# Calculated density and mean nearest-neighbour distance for crystals that contain nitrogen

I calculated the density and mean nearest-neighbour distance of 10 crystals that contain nitrogen with revPBE. The program used was SIESTA. The results are collected in the table. The mean atomic mass depends only on the chemical formula. It is therefore not a calculated property.

| crystal | density (g/cm³) | mean nearest-neighbour distance (Å) | mean atomic mass (u) |
|---|---|---|---|
| Ta2NbN3 (R32) | 12.4 | 2.239 | 82.8 |
| ZrHfN2 (P-3m1) | 10.2 | 2.294 | 74.4 |
| Zr3Ti2N5 (Immm) | 6.4 | 2.204 | 43.9 |
| AlIn4Sb2N3 (R3m) | 6.1 | 2.374 | 77.2 |
| GaAlN2 (R-3m) | 5.6 | 2.086 | 31.2 |
| Ti5C2N3 (C2/m) | 5.1 | 2.132 | 30.5 |
| Si2GeN4 (Pm) | 3.8 | 1.775 | 26.4 |
| ZrSi4GeN8 (Pm) | 3.8 | 1.792 | 27.7 |
| BC2N (Pmm2) | 3.4 | 1.561 | 12.2 |
| Al8As4P3N (R3m) | 3.1 | 2.291 | 38.9 |

The mean nearest-neighbour distance ranges from 1.561 Å for BC2N to 2.374 Å for AlIn4Sb2N3. When the mean nearest-neighbour distance is larger, the mean atomic mass is usually higher too. The trend does not hold for ZrHfN2 and Ta2NbN3. ZrHfN2 has a mean nearest-neighbour distance of 2.294 Å, while Ta2NbN3 has 2.239 Å. However, ZrHfN2 has a mean atomic mass of 74.4 u, which is lower than the 82.8 u of Ta2NbN3. In mean nearest-neighbour distance, ZrHfN2 and Al8As4P3N are very close, at 2.294 Å and 2.291 Å. In mean atomic mass, they are far apart, at 74.4 u and 38.9 u.

Some of these crystals exist only on paper. Calculations like ours cannot show whether all of them can be made.